The 11 crystals of space group R3m in the table below were treated with PET-OMAD-S in UPET, and their calculated linear thermal expansion coefficient at 300 K, transverse speed of sound and Young's modulus are listed.

```
crystal   linear thermal expansion at 300 K (×10⁻⁶/K)  transverse speed of sound (km/s)  Young's modulus (GPa)
Ga3AlAs4                                          6.0                               2.8                     93
Al2CuAg                                          16.6                               1.8                     58
InBPN                                             4.3                               3.5                    166
ZnGeN2                                            5.1                               3.6                    200
ZnHgSe2                                           4.3                               1.7                     53
AlGa3P4                                           4.5                               3.5                    112
SnPbSeS                                          23.4                               1.9                     63
Al3InAs4                                          4.5                               2.7                     82
CdPbTeSe                                         32.5                               1.6                     56
ZnCdSeS                                           6.6                               2.1                     59
BaTiO3                                            8.1                               3.0                    139
```

Broadly speaking, the Young's modulus follows the transverse speed of sound: where one is higher, the other is usually higher. The comparison of ZnHgSe2 with CdPbTeSe runs counter to this trend. Although ZnHgSe2 has the higher transverse speed of sound of the two (1.7 km/s against 1.6 km/s), its Young's modulus is lower (53 GPa against 56 GPa).